## Mean nearest-neighbour distance and isotopically pure lattice thermal conductivity at 300 K for a set of crystals that contain zinc

Below, 8 crystals that contain zinc are compared by their mean nearest-neighbour distance and isotopically pure lattice thermal conductivity at 300 K. Every entry is a calculated result, obtained with PBEsol in VASP.

| crystal | structure | mean nearest-neighbour distance (Å) | lattice thermal conductivity at 300 K, single isotopes (W/(m K)) |
|---|---|---|---|
| MgZn2O3 | P-3m1 | 2.1185 | 8 |
| MgZn2O3 | I4/mmm | 2.1191 | 13 |
| LiZnPS4 | I-4 | 2.1426 | 4 |
| ZnGa2S4 | I-4 | 2.2899 | 13 |
| Zn4SeS3 | Pmm2 | 2.3343 | 21 |
| Zn3HgS4 | P-43m | 2.3570 | 6 |
| Zn4TeS3 | P-43m | 2.3785 | 16 |
| MgZn2TeSe2 | P3m1 | 2.4879 | 7 |

The mean nearest-neighbour distance ranges from 2.1185 Å for MgZn2O3 (P-3m1) to 2.4879 Å for MgZn2TeSe2. The mean nearest-neighbour distance and the isotopically pure lattice thermal conductivity at 300 K appear to vary independently of each other within this set.